**Table of Poisson's ratio, elastic constant C44, longitudinal speed of sound and Young's modulus: crystals of two elements**

We calculated Poisson's ratio, elastic constant C44, longitudinal speed of sound and Young's modulus for 11 crystals of two elements with PET-MAD-S 1.6, running UPET. The values follow.

```
crystal	structure	Poisson's ratio	C44 (GPa)	longitudinal speed of sound (km/s)	Young's modulus (GPa)
LiHg	CsCl type	0.34	24	2.3	34.2
LaHg	CsCl type	0.37	24	2.7	39.9
BaSb2	P6/mmm	0.35	10	3.0	31.9
Si7Pb3	R3m	0.28	29	4.5	81.5
ZnCu	NiAs type	0.31	58	4.6	133.8
AlMo3	P4/mmm	0.35	58	5.7	171.4
Al5Cu	P-3m1	0.37	16	5.9	71.3
NbP	I4_1md	0.26	97	6.8	246.0
RuS2	Pa-3	0.22	92	7.2	278.6
AlCo	CsCl type	0.16	162	7.4	331.9
Si3N4	I-43d	0.25	220	11.6	386.5
```

Crystals with a higher Poisson's ratio mostly have a lower elastic constant C44. LaHg and BaSb2 go against this tendency. The Poisson's ratio of LaHg is 0.37 and that of BaSb2 is 0.35, but the elastic constant C44 of LaHg, 24 GPa, is higher than that of BaSb2, 10 GPa.